Calculated maximum gap near the Fermi level, defect formation energy and maximum shift of a host atom of point defects in crystals that contain carbon

Below are calculated values of maximum gap near the Fermi level, defect formation energy and maximum shift of a host atom for 13 point defects in crystals that contain carbon. The calculations used PBE in the unnamed plane-wave code.

| crystal | crystal structure | defect | max. gap near the Fermi level (eV) | defect formation energy (eV) | max. shift of a host atom (Å) |
|---|---|---|---|---|---|
| SnC | P6_3mc | Sn interstitial, cell of 37 atoms | 0.3 | 7.6 | 1.77 |
| TiSiC2 | Cm | Ti vacancy (site 5 of 5), cell of 39 atoms | 0.5 | 4.9 | 1.30 |
| Cd2AgCCl | P4mm | Cd vacancy, cell of 29 atoms | 0.4 | 1.4 | 0.76 |
| MnCO3 | R-3c | O interstitial, cell of 41 atoms | 1.8 | 2.5 | 0.73 |
| Si5GeC4 | I-4 | H interstitial, cell of 41 atoms | 0.6 | 1.7 | 0.71 |
| C | diamond | C interstitial, cell of 33 atoms | 0.9 | 11.3 | 0.63 |
| SiSn3C4 | P-43m | O interstitial, cell of 33 atoms | 1.2 | −0.7 | 0.61 |
| FeAgC2O6 | R-3 | C vacancy, cell of 29 atoms | 0.5 | 4.8 | 0.47 |
| GeC7 | P-43m | H interstitial, cell of 65 atoms | 1.0 | 2.2 | 0.47 |
| TiSi2C3 | I-4m2 | C-on-Si antisite, cell of 54 atoms | 0.8 | 4.0 | 0.28 |
| GeC | wurtzite | Ge interstitial, cell of 49 atoms | 1.0 | 10.7 | 0.25 |
| Si4SnC5 | R3m | C vacancy (site 2 of 5), cell of 29 atoms | 0.2 | 4.6 | 0.17 |
| SiC | R3m | C vacancy (site 2 of 5), cell of 39 atoms | 0.9 | 4.1 | 0.07 |

The O interstitial in MnCO3 has the largest maximum gap near the Fermi level in the table, at 1.8 eV. The C vacancy in Si4SnC5 has the smallest, at 0.2 eV. The defect formation energy and the maximum gap near the Fermi level show no clear relation in this table.